Calculated with r2SCAN in the unnamed plane-wave code, the defect formation energy and outward shift of the neighbours of 8 point defects in crystals that contain bismuth are listed here.

```
crystal      crystal structure                                                    defect  defect formation energy (eV)  mean outward shift of neighbours (Å)
Bi5SbTe9                     –  Bi-on-Te antisite (site 7 of 9), sheet, cell of 30 atoms                         1.283                                 -0.10
BaAgBi                P6_3/mmc                              Ag vacancy, cell of 23 atoms                         0.406                                 -0.05
BaSrBiCl                P4/mmm                              Bi vacancy, cell of 31 atoms                         2.937                                  0.01
La3Pt3Bi4                I-43d                       Pt-on-Bi antisite, cell of 40 atoms                         0.863                                  0.01
La4BiSb3                 Pm-3m                       Bi-on-Sb antisite, cell of 32 atoms                         0.439                                  0.02
Bi2Sb2Te5Se                 Cm      Bi vacancy (next to 2 Se and 4 Te), cell of 29 atoms                         1.981                                  0.17
NaTi2BiO6                   R3         Na-on-Ti antisite (6-fold site), cell of 30 atoms                         9.370                                  0.26
Ba6Bi3O2                I4/mmm                               O vacancy, cell of 32 atoms                         3.897                                  0.26
```

Broadly, defect formation energy rises with outward shift of the neighbours. An exception is the Bi-on-Sb antisite in La4BiSb3. Its outward shift of the neighbours, 0.02 Å, is larger than that of the Bi-on-Te antisite in Bi5SbTe9, -0.10 Å, but its defect formation energy, 0.439 eV, is lower than the 1.283 eV of the Bi-on-Te antisite in Bi5SbTe9.

The defects carry no charge, and their energies assume exchange of atoms with the pure elements.